### Crystals that contain sulfur, calculated band gap and effective electron mass

The table lists band gap and effective electron mass for 6 crystals that contain sulfur, calculated with RPBE in Quantum ESPRESSO 7.5. The structures used here were relaxed with PBE in advance. The mean atomic mass is not a calculated result. It follows from the formula.

```
crystal             band gap (eV)  mean atomic mass (u)  electron mass (mₑ)
Sc2ZrS2N2 (P-6m2)            0.68                  39.0               0.857
InPS4 (I-4)                  2.46                  45.7               0.460
Hf2TeSO10 (Pmc2_1)           1.69                  48.3               1.101
Ca3Se2S (P3m1)               2.16                  51.7               0.602
Zn3CdSeS3 (Amm2)             1.17                  60.5               0.149
ZnCd3SeS3 (Amm2)             1.17                  72.2               0.124
```

The largest band gap belongs to InPS4 (2.46 eV), the smallest to Sc2ZrS2N2 (0.68 eV). Sorting by band gap leaves the mean atomic mass without a clear pattern. RPBE usually gives band gaps smaller than those measured.